# Crystals of space group I4/mmm and their calculated Fermi velocity, volume per atom, maximum zone-centre phonon frequency without LO shift and minimum optical phonon frequency

The following table holds calculated values. It gives the Fermi velocity, volume per atom, maximum zone-centre phonon frequency without LO shift and minimum optical phonon frequency for 7 crystals of space group I4/mmm. The calculations used HISS in the unnamed code.

| crystal | mean Fermi velocity (×10⁵ m/s) | volume per atom (Å³) | max. phonon at Γ, no LO shift (cm⁻¹) | min. optical phonon at Γ (cm⁻¹) |
|---|---|---|---|---|
| Zr3In | 4.2 | 22.65 | 221.1 | 122.2 |
| Zr3Sn | 4.4 | 22.52 | 219.1 | 127.5 |
| Zr3Ag | 3.2 | 21.60 | 192.9 | 52.0 |
| V2W | 5.2 | 13.80 | 277.4 | 192.3 |
| Nb2V | 4.7 | 16.32 | 216.1 | 133.4 |
| MgZr3 | 2.9 | 22.72 | 265.1 | 75.6 |
| Pt3Re | 7.4 | 14.60 | 204.2 | 118.8 |

No crystal in the table has a volume per atom above that of MgZr3, which is 22.72 Å³. None has a volume per atom below that of V2W, which is 13.80 Å³. In most cases, the crystal with the larger volume per atom has the lower Fermi velocity. Zr3In and Zr3Ag form an exception. Zr3In has the larger volume per atom of the two, with 22.65 Å³ against 21.60 Å³. Its Fermi velocity, however, is higher, with 4.2 ×10⁵ m/s against 3.2 ×10⁵ m/s. The 4 crystals that contain zirconium have a mean volume per atom of 22.37 Å³. The remaining crystals have a mean of 14.91 Å³.